Computed mean nearest-neighbour distance and minimum direct gap of single layers

This table covers 10 single layers. Its columns show the mean nearest-neighbour distance and minimum direct gap. Each value is the result of a calculation with AM05, done in Quantum ESPRESSO.

```
crystal  mean nearest-neighbour distance (Å)  minimum direct gap (eV)
GaBCO                                   1.75                    1.364
InBCO                                   1.88                    0.734
PtS2                                    2.37                    1.916
PtSe2                                   2.49                    1.568
MoSe2                                   2.51                    1.604
HfSnS4                                  2.54                    0.959
Zr3HfS8                                 2.54                    1.020
ZrSnS4                                  2.55                    0.828
PtTe2                                   2.67                    1.074
MoTe2                                   2.70                    1.210
```

There is no obvious pattern between the mean nearest-neighbour distance and the minimum direct gap in these data. 3 crystals in the table contain platinum. Their mean minimum direct gap is 1.519 eV. For the rest, it is 1.103 eV.